Here we look at 8 point defects in crystals that contain tin. Their substitution energy, change in volume per atom and distance to the site's neighbours were calculated with SevenNet-l3i5, using SevenNet, and are collected in the table.

\begin{tabular}{lrrrrr}
\hline
crystal & crystal structure & defect & substitution energy (eV) & change in volume (\%) & mean distance to neighbours (Å) \\
\hline
AuSn & NiAs type & Cd-doped, cell of 32 atoms & 0.45 & 0.74 & 2.9692 \\
Si2Sn & Cm & Sb-doped, cell of 36 atoms & 0.24 & 0.04 & 2.6825 \\
CaSnO3 & cubic perovskite & K-doped, cell of 40 atoms & 2.72 & 0.54 & 3.0177 \\
SnSiO4 & Cmmm & Cl-doped, cell of 24 atoms & 4.97 & 6.62 & 2.1717 \\
SiGe2Sn3N8 & Imm2 & Al-doped, cell of 28 atoms & -2.54 & -1.05 & 2.0817 \\
SnPbTeS & R3m & As-doped, cell of 28 atoms & 0.54 & -1.34 & 3.0596 \\
Ge3Sn & Pmn2\_1 & As-doped, cell of 32 atoms & 0.23 & -0.76 & 2.5655 \\
SiGeSn2O8 & Cmmm & In-doped, cell of 24 atoms & 1.44 & 0.80 & 2.1324 \\
\hline
\end{tabular}

The highest substitution energy in the table is that of Cl-doped SnSiO4, at 4.97 eV. At the other end stands Al-doped SiGe2Sn3N8, with -2.54 eV. On the whole, a larger change in volume per atom goes with a higher substitution energy in this table. A case that runs against it is Sb-doped Si2Sn, whose change in volume per atom of 0.04 % exceeds the -1.34 % of As-doped SnPbTeS, while its substitution energy of 0.24 eV is lower than the value for As-doped SnPbTeS, 0.54 eV.